Calculated Fermi velocity and density of states near the Fermi level for crystals of space group P4/mmm

The table below lists the Fermi velocity and density of states near the Fermi level of 10 crystals of space group P4/mmm, calculated with BLYP in SIESTA 5.4.2. Geometries were taken from a previous relaxation with PBE. The mean atomic mass in the table is not a result of the calculations but follows directly from the formula.

| crystal | mean atomic mass (u) | mean Fermi velocity (×10⁵ m/s) | DOS within 0.2 eV of the Fermi level (states/eV per atom) |
|---|---|---|---|
| HfTaC2 | 95.87 | 7.723 | 0.28 |
| Al2CoIr | 76.28 | 4.062 | 0.31 |
| AlCo2Mo | 60.20 | 3.747 | 0.52 |
| In2CoNi | 86.82 | 4.314 | 0.60 |
| Fe2CoPd | 69.26 | 3.384 | 0.72 |
| TaAlCo2 | 81.45 | 3.678 | 0.74 |
| NbAlCo2 | 59.44 | 3.799 | 0.75 |
| Fe2CoNi | 57.33 | 3.104 | 0.98 |
| NiRu | 79.88 | 3.643 | 1.42 |
| CoNiPd2 | 82.62 | 2.192 | 1.58 |

Where a crystal has a higher density of states near the Fermi level than another, its Fermi velocity is in most cases lower. A counterexample is given by NbAlCo2 and Fe2CoPd. Although NbAlCo2 has the higher density of states near the Fermi level (0.75 states/eV per atom against 0.72 states/eV per atom), a higher Fermi velocity is obtained for it (3.799 ×10⁵ m/s against 3.384 ×10⁵ m/s).